Calculated effective hole mass and volume per atom for crystals that contain thallium

This entry covers 10 crystals that contain thallium. Their effective hole mass and volume per atom come from PBEsol calculations run in GPAW.

| crystal | structure | hole mass (mₑ) | volume per atom (Å³) |
|---|---|---|---|
| InTlB2O6 | R-3 | 1.45 | 11.0 |
| VTlC2 | R3m | 0.59 | 14.2 |
| Tl2SiF6 | Fm-3m | 1.11 | 16.5 |
| TlHClF | Ima2 | 0.96 | 20.3 |
| NaTlS2 | R-3m | 0.75 | 21.8 |
| Ga2Tl2SeS3 | Pma2 | 0.55 | 23.5 |
| CsTlGe2Cl6 | P4/mmm | 0.05 | 27.6 |
| TlPbBr3 | Pnma | 0.65 | 32.0 |
| Tl2BrCl | Fd-3m | 0.37 | 33.2 |
| CsTlCl3 | Fm-3m | 0.57 | 33.4 |

InTlB2O6 has the largest effective hole mass in the table, at 1.45 mₑ, and CsTlGe2Cl6 the smallest, at 0.05 mₑ. Crystals with a larger volume per atom mostly have a smaller effective hole mass. CsTlCl3 and CsTlGe2Cl6 go against this: CsTlCl3 has a volume per atom of 33.4 Å³ and CsTlGe2Cl6 one of 27.6 Å³, but the effective hole mass is 0.57 mₑ for CsTlCl3 and 0.05 mₑ for CsTlGe2Cl6, so that of CsTlCl3 is larger. For the 4 crystals that contain chlorine, the mean effective hole mass is 0.49 mₑ, while the other crystals average 0.85 mₑ.